Calculations with PBE0 in VASP 6.6.1 give the band gaps for the 14 crystals of three elements in the table below. The atomic positions and cell shapes come from an earlier relaxation with PBE. Unlike the other columns, the mean atomic mass needs no calculation of this kind, since the formula alone fixes it.

```json
[
  {"crystal": "AlGaF6 (R-3)", "band gap (eV)": 9.0, "mean atomic mass (u)": 26.3},
  {"crystal": "TiSi3O8 (C2)", "band gap (eV)": 6.9, "mean atomic mass (u)": 21.7},
  {"crystal": "Hf3SnO8 (P-43m)", "band gap (eV)": 6.2, "mean atomic mass (u)": 65.2},
  {"crystal": "VInO4 (Cmcm)", "band gap (eV)": 5.3, "mean atomic mass (u)": 38.3},
  {"crystal": "Al5InN6 (R3)", "band gap (eV)": 4.8, "mean atomic mass (u)": 27.8},
  {"crystal": "Na2SnCl6 (P4/mnc)", "band gap (eV)": 4.7, "mean atomic mass (u)": 41.9},
  {"crystal": "AlInO3 (R3c)", "band gap (eV)": 4.6, "mean atomic mass (u)": 38.0},
  {"crystal": "Tl3BiF6 (Fm-3m)", "band gap (eV)": 3.5, "mean atomic mass (u)": 93.6},
  {"crystal": "K3BiS4 (Cmc2_1)", "band gap (eV)": 2.9, "mean atomic mass (u)": 56.8},
  {"crystal": "CsPbI3 (P4/mbm)", "band gap (eV)": 2.9, "mean atomic mass (u)": 144.2},
  {"crystal": "TiPtSi (half-Heusler)", "band gap (eV)": 2.4, "mean atomic mass (u)": 90.3},
  {"crystal": "Sc2AlN3 (I4/mmm)", "band gap (eV)": 2.1, "mean atomic mass (u)": 26.5},
  {"crystal": "B2PN (P-4m2)", "band gap (eV)": 2.1, "mean atomic mass (u)": 16.7},
  {"crystal": "B2PN (P3m1)", "band gap (eV)": 1.9, "mean atomic mass (u)": 16.7}
]
```

The band gap ranges from 1.9 eV for B2PN (P3m1) up to 9.0 eV for AlGaF6. For these crystals, the mean atomic mass does not rise or fall in any regular way with the band gap. The mean band gap is 5.8 eV for the 4 crystals that contain oxygen and 3.6 eV for all the others.